# Calculated band gaps of crystals of space group C2

This page collects calculated band gaps for 8 crystals of space group C2. The calculations used r2SCAN as implemented in VASP 6.6.1. Structures come from an earlier relaxation with PBEsol. The mean atomic mass is not a calculated result. It follows from the formula.

| crystal | band gap (eV) | mean atomic mass (u) |
|---|---|---|
| TiNbSi3Ge | 0.00 | 50 |
| Ta3Si2Ge4 | 0.00 | 99 |
| Si4Sn | 0.71 | 46 |
| Zr2HfTiSO7 | 2.22 | 46 |
| InAu10Bi | 0.00 | 191 |
| KCrAs2O7 | 2.50 | 32 |
| In5AgTe8 | 0.50 | 122 |
| Si4Ge | 0.76 | 37 |

The band gap and the mean atomic mass tend to move in opposite directions: where the band gap is larger, the mean atomic mass is usually lower. In5AgTe8 goes against this tendency. Its band gap is larger than that of TiNbSi3Ge (0.50 eV against 0.00 eV), yet its mean atomic mass is higher (122 u against 50 u). Averaged over the 4 crystals that contain silicon, the band gap is 0.37 eV. For the rest it is 1.31 eV.